Defect formation energy, outward shift of the neighbours and maximum shift of a host atom across point defects in crystals that contain antimony

This entry collects the defect formation energy, outward shift of the neighbours and maximum shift of a host atom of 8 point defects in crystals that contain antimony. All values come from MACE-MPA-0+D3(BJ) calculations run in MACE 0.3.16.

| crystal | crystal structure | defect | defect formation energy (eV) | mean outward shift of neighbours (Å) | max. shift of a host atom (Å) |
|---|---|---|---|---|---|
| SbOF | Pnma | Sb vacancy, cell of 23 atoms | 5.12 | 0.337 | 0.9 |
| Sb2Te3 | R-3m | Sb-on-Te antisite (6-fold site), cell of 35 atoms | 1.01 | -0.064 | 0.1 |
| Al5GaSb6 | Pm | Al-on-Sb antisite (site 6 of 6), cell of 24 atoms | 1.80 | -0.074 | 0.1 |
| Sb2Te2O | C2/m | Sb-on-Te antisite (site 2 of 2), cell of 30 atoms | 0.79 | -0.085 | 0.1 |
| AlGaSbAs | R3m | Al vacancy, +0.8% biaxial strain in the (0001) plane, cell of 27 atoms | 2.04 | -0.172 | 0.5 |
| Sb2TeSe | P3m1 | Se vacancy (site 3 of 3), cell of 35 atoms | 1.81 | -0.257 | 0.4 |
| Al4SbAs3 | P3m1 | As vacancy (site 3 of 3), cell of 31 atoms | 3.22 | -0.465 | 1.5 |
| Ga4In4SbAs7 | Amm2 | As vacancy (site 3 of 5), cell of 31 atoms | 2.07 | -0.500 | 0.7 |

Of the crystals in the table, the Sb vacancy in SbOF has the highest defect formation energy, at 5.12 eV, and the Sb-on-Te antisite in Sb2Te2O has the lowest, at 0.79 eV. Sorting the table by defect formation energy shows the maximum shift of a host atom changing in the same direction in most cases, if not in all. Among the crystals that break the pattern are the Sb vacancy in SbOF and the As vacancy in Al4SbAs3, where a higher defect formation energy for the Sb vacancy in SbOF (5.12 eV against 3.22 eV) goes with a smaller maximum shift of a host atom (0.9 Å against 1.5 Å). A mean defect formation energy of 1.20 eV is found for the 3 crystals that contain tellurium, compared with 2.85 eV for all other entries. These are neutral defects, and each energy refers to exchanging atoms with the pure elements.